Calculated degree of spin polarisation near the Fermi level, net spin moment per atom and density of states near the Fermi level of crystals that contain iron

Listed below are 7 crystals that contain iron with their degree of spin polarisation near the Fermi level, net spin moment per atom and density of states near the Fermi level, calculated in VASP 6.6.1 at the PBEsol level. Unlike the other columns, the mean atomic mass comes directly from the formula.

```
crystal,degree of spin polarisation (%),net moment per atom (μB),mean atomic mass (u),DOS within 0.2 eV of the Fermi level (states/eV per atom)
TaFeSn2O6 (P4/mmm),56,0.32,57,0.34
LaTi2FeO6 (I-42m),60,0.33,39,0.51
Fe2Co3Ni3 (Fmmm),60,1.48,58,0.84
Fe3Rh (Fm-3m),4,2.26,68,0.65
GaFe (CsCl type),73,0.34,63,1.16
Fe2Ni2AsP (R-3m),61,0.18,56,0.99
Zn3FeNi3Ge (P4mm),31,0.39,63,0.70
```

Ordering the crystals by mean atomic mass shows that the net spin moment per atom is generally larger where the mean atomic mass is higher. Compared with Fe2Co3Ni3, GaFe has a higher mean atomic mass (63 u against 58 u) but a net spin moment per atom that is smaller (0.34 μB against 1.48 μB). This pair runs against the tendency.

TaFeSn2O6 and Fe2Co3Ni3 have nearly the same mean atomic mass (57 u and 58 u) but clearly different net spin moments per atom (0.32 μB and 1.48 μB). Of all entries, Fe3Rh has the largest net spin moment per atom (2.26 μB) and Fe2Ni2AsP the smallest net spin moment per atom (0.18 μB).